Crystals of space group I4/mmm: formation energy and density of states near the Fermi level

This exercise uses 15 crystals of space group I4/mmm. Their formation energy and density of states near the Fermi level come from calculations with PBE in VASP.

```
crystal     formation energy (eV/atom)  DOS within 0.2 eV of the Fermi level (states/eV per atom)
SrLaBi                         -0.7656                                                      0.968
ZrV2N3                         -1.1642                                                      0.682
TiGa8                          -0.0294                                                      0.669
Ga2AgS4                         0.1118                                                      0.599
Hf2Cu                          -0.1608                                                      0.505
ScCu3                          -0.1680                                                      0.478
BaCu2As2                       -0.5284                                                      0.470
SrIn2Si2                       -0.0761                                                      0.449
KCr2As2                        -0.2475                                                      0.433
Au2Pd                          -0.0753                                                      0.403
Ta2MoC3                        -0.4001                                                      0.378
Ag5Pd3                         -0.0493                                                      0.351
Zn2SnTe3                       -0.1709                                                      0.305
Co2PdSi6                       -0.3992                                                      0.283
Ca2CuI2Cl4                     -1.4709                                                      0.218
```

- SrLaBi has the highest density of states near the Fermi level in the table, 0.968 states/eV per atom. The lowest density of states near the Fermi level belongs to Ca2CuI2Cl4, with 0.218 states/eV per atom.
- Compare the density of states near the Fermi level with the formation energy. No clear pattern appears.
- Split the table in two. The 3 crystals that contain palladium have a mean density of states near the Fermi level of 0.346 states/eV per atom. The rest have 0.513 states/eV per atom.